# Films with (11-20) faces, band gap, surface energy and ionisation energy

The numbers in this table are calculated, not measured: band gap, surface energy and ionisation energy for 12 films with (11-20) faces, from PBEsol runs in VASP 6.6.1.

```
crystal            crystal structure    film  band gap (eV)  surface energy (J/m²)  ionisation energy (eV)
InBAs2(11-20)                   P3m1   3.8 Å           0.87                  0.196                   5.208
GeTe(11-20)                      R3m  22.9 Å           0.43                  0.375                   4.646
GaAgO2(11-20)                   P3m1   6.3 Å           0.83                  0.197                   6.156
Hf2SN2(11-20)               P6_3/mmc   3.6 Å           1.05                  1.578                   5.499
In4As2PN(11-20)                  R3m   8.1 Å           0.68                  0.410                   5.130
InGaZnO4(11-20)                  R3m   6.6 Å           1.59                  1.090                   6.378
MgZn3Se2S2(11-20)               P3m1   5.9 Å           2.54                  0.421                   6.007
CaHfO2F2(11-20)                  R3m   3.7 Å           4.32                  0.723                   5.881
InAs(11-20)                 wurtzite   6.4 Å           0.99                  0.517                   5.246
Tl2BrCl(11-20)                  R-3m   4.5 Å           3.59                  0.112                   5.812
Ga2CuAgO4(11-20)               P-6m2   6.0 Å           0.57                  0.976                   4.926
GaBSbAs(11-20)                   R3m   7.7 Å           0.53                  0.796                   4.878
```

There is a general tendency for a higher ionisation energy to come with a larger band gap. Compare GaAgO2(11-20) with Hf2SN2(11-20): ionisation energy is 6.156 eV and 5.499 eV, band gap is 0.83 eV and 1.05 eV. So GaAgO2(11-20) has the higher ionisation energy but the smaller band gap. If we group the 4 crystals that contain arsenic on their own, their ionisation energy averages 5.115 eV. The others average 5.663 eV.